Computed formation energy and volume per atom of selected crystals of space group P3m1

This table gives the formation energy and volume per atom of 9 crystals of space group P3m1, as obtained from MACE-MPA-0 calculations carried out in MACE.

| crystal | formation energy (eV/atom) | volume per atom (Å³) |
|---|---|---|
| Si3PbC4 | 0.299 | 12.41 |
| TiTeO | -1.773 | 19.67 |
| ZrCrCN | -0.405 | 10.57 |
| Ga2InBAs4 | -0.027 | 22.82 |
| InNi3CuAg | 0.081 | 13.76 |
| MgHg2SeS2 | -0.527 | 27.14 |
| Ge5Sn7 | 0.055 | 30.17 |
| La2YScO6 | -3.524 | 14.48 |
| Mg3ZnS4 | -1.262 | 22.44 |

Knowing the formation energy of a crystal in this set tells one little about its volume per atom. At the two ends of the range in formation energy are Si3PbC4, with 0.299 eV/atom, and La2YScO6, with -3.524 eV/atom.